The table below lists the minimum direct gap, density and mean nearest-neighbour distance of 14 crystals that contain oxygen, all calculated with LDA in SIESTA.

| crystal | minimum direct gap (eV) | density (g/cm³) | mean nearest-neighbour distance (Å) |
|---|---|---|---|
| ZrTiO4 (I4_1/a) | 3.273 | 5.411 | 1.8872 |
| ZrHfO4 (I4_1/a) | 4.124 | 8.620 | 2.0512 |
| CO2 (P6_222) | 6.280 | 3.059 | 1.3852 |
| LiZr2BiO6 (C2/m) | 2.595 | 6.107 | 2.0076 |
| AlIn3O6 (R3) | 1.886 | 6.841 | 1.9810 |
| LiNbO2 (P6_3/mmc) | 1.647 | 5.945 | 2.0914 |
| ZnCu2O4 (I4_1/a) | 0.586 | 6.596 | 1.8619 |
| GaInCu2O4 (P-3m1) | 1.105 | 6.509 | 1.8834 |
| CaSnO3 (R3m) | 2.184 | 5.227 | 2.0739 |
| TaVO5 (P2/m) | 1.558 | 6.238 | 1.8122 |
| V2ZnO6 (C2/m) | 2.156 | 4.692 | 1.7412 |
| HfPbO3 (P4mm) | 2.516 | 10.491 | 2.1307 |
| ScTa2AlO8 (P2) | 3.825 | 7.407 | 1.9113 |
| Sr2ScTaO6 (P4/mmm) | 1.241 | 6.456 | 2.1084 |

No consistent pattern links the minimum direct gap to the density among the crystals listed. At one end of the range stands CO2, whose minimum direct gap of 6.280 eV is the largest in the table, and at the other end ZnCu2O4, with 0.586 eV.